**Selected crystals that contain calcium: calculated shear modulus, mean nearest-neighbour distance and elastic constant C33**

The table lists the shear modulus, mean nearest-neighbour distance and elastic constant C33 of 11 crystals that contain calcium, calculated with PET-OMAD-S in UPET.

| crystal | structure | shear modulus (GPa) | mean nearest-neighbour distance (Å) | C33 (GPa) |
|---|---|---|---|---|
| CaMg2PN | P4/mmm | 66 | 2.31 | 171.6 |
| Ba2CaWO6 | I4/m | 52 | 2.13 | 227.4 |
| CaZn2P2 | P-3m1 | 44 | 2.50 | 113.3 |
| Ca4As2O | I4/mmm | 43 | 2.55 | 111.0 |
| CaMgSi | P4/nmm | 38 | 2.84 | 92.0 |
| CaLiAs | P-62m | 37 | 2.81 | 105.9 |
| CaLi2HfSn4 | P4/mmm | 34 | 3.07 | 121.3 |
| CaHfAu2Sn4 | P4/mmm | 26 | 3.06 | 109.4 |
| Ca4Li2PbBi | R-3m | 18 | 3.26 | 64.0 |
| CaAl2Se4 | I-4 | 14 | 2.47 | 22.6 |
| CaPb2Bi2 | P-3m1 | 5 | 3.23 | 44.9 |

The mean nearest-neighbour distance ranges from 2.13 Å for Ba2CaWO6 to 3.26 Å for Ca4Li2PbBi. Crystals with a higher shear modulus tend to have a smaller mean nearest-neighbour distance. The trend does not hold for CaMgSi relative to CaAl2Se4: shear modulus 38 GPa against 14 GPa, mean nearest-neighbour distance 2.84 Å against 2.47 Å. The crystal with the higher shear modulus thus has the larger mean nearest-neighbour distance.